What follows are calculated density of states near the Fermi level and defect formation energy for 8 point defects in crystals that contain platinum. I did the calculations in GPAW at the LDA level.

```
crystal   crystal structure                                                      defect  DOS within 0.4 eV of the Fermi level (states/eV per atom)  defect formation energy (eV)
PtIr                   R-3m                                Pt vacancy, cell of 31 atoms                                                       1.25                         1.289
ZrPtSi2                Pmma                                Zr vacancy, cell of 31 atoms                                                       0.49                         3.137
NbPt2Si3             Pmc2_1  Si vacancy (next to 2 Nb, 4 Pt and 2 Si), cell of 23 atoms                                                       0.43                         3.405
VPt2Si3              Pmc2_1   Pt vacancy (next to 2 Pt, 5 Si and 3 V), cell of 23 atoms                                                       0.39                         2.827
Pt6SiGe2              P-62m                                Ge vacancy, cell of 26 atoms                                                       0.38                         2.730
Cu4Pt                  R-3m                                Pt vacancy, cell of 34 atoms                                                       0.35                         1.210
LuPtBi         half-Heusler                                Lu vacancy, cell of 23 atoms                                                       0.33                         3.849
Mg2PtSi            P6_3/mmc                         Pt-on-Si antisite, cell of 32 atoms                                                       0.21                        -0.007
```

As far as I can tell, knowing the defect formation energy of a crystal in this set tells you little about its density of states near the Fermi level.

All defects here are neutral. I computed their energies with atoms exchanged with the pure elements.